## Table: net spin moment per atom and work function, films with (111) faces

Below are 10 films with (111) faces with their net spin moment per atom and work function. All values were calculated in SIESTA at the LDA level. Structures were relaxed beforehand with PBE.

\begin{tabular}{lrrrr}
\hline
crystal & crystal structure & film & net moment per atom (μB) & work function (eV) \\
\hline
NiPt3(111) & Cu3Au type & 9.0 Å & 0.293 & 5.8 \\
Ni3Pt(111) & Cu3Au type & 8.4 Å & 0.587 & 5.3 \\
Ni(111) & fcc & 10.2 Å & 0.639 & 5.1 \\
VAg3(111) & Cu3Au type & 7.2 Å & 0.863 & 4.5 \\
Ga2Fe3Pt3(111) & – & 8 Å, Pt at the surface & 1.015 & 5.1 \\
Ga2Fe3Ni3(111) & – & 8 Å, Ni at the surface & 1.053 & 4.8 \\
FeNi3(111) & Cu3Au type & 6.1 Å & 1.251 & 5.1 \\
GaFe3(111) & – & 8 Å, Fe at the surface & 1.765 & 4.9 \\
Mn3Ga2Fe3(111) & – & 8 Å, Mn at the surface & 2.039 & 4.5 \\
Fe(111) & bcc & 4.9 Å & 2.649 & 3.9 \\
\hline
\end{tabular}

Of all entries, Fe(111) shows the largest net spin moment per atom (2.649 μB) and NiPt3(111) the smallest (0.293 μB). There is a general tendency here for a larger work function to go with a smaller net spin moment per atom. Compare FeNi3(111) with VAg3(111): FeNi3(111) has the larger work function (5.1 eV against 4.5 eV) but the larger net spin moment per atom (1.251 μB against 0.863 μB).